**Crystals of three elements: density and volume per atom**

In the following table I have gathered the density and volume per atom of 8 crystals of three elements, which were obtained from PBE calculations carried out in the unnamed code. While the other values come from the calculations, the mean atomic mass is fixed by the formula of each crystal.

| crystal | structure | density (g/cm³) | mean atomic mass (u) | volume per atom (Å³) |
|---|---|---|---|---|
| Ga2InAu2 | P6_3/mmc | 10.2 | 130 | 21.079 |
| BaCu2As2 | I4/mmm | 6.6 | 83 | 20.988 |
| MgZn3Se4 | R-3m | 5.6 | 67 | 19.750 |
| Zr3Si3N8 | P-6 | 4.0 | 34 | 13.859 |
| Si4SnC3 | P3m1 | 4.1 | 33 | 13.513 |
| VCoSi2 | P4/mmm | 5.8 | 42 | 11.811 |
| ZrGe3O8 | P2/m | 5.7 | 36 | 10.576 |
| Mg6ZnO7 | R-3m | 4.0 | 23 | 9.700 |

The volume per atom ranges from 9.700 Å³ for Mg6ZnO7, which has the smallest volume per atom, up to 21.079 Å³ for Ga2InAu2, which has the largest volume per atom. The mean atomic mass and the volume per atom appear to be linked, since a higher mean atomic mass generally comes with a larger volume per atom in this set. One exception can be seen when comparing VCoSi2 with Zr3Si3N8. Although VCoSi2 has the higher mean atomic mass (42 u against 34 u), its volume per atom of 11.811 Å³ is smaller than that of Zr3Si3N8, which is 13.859 Å³.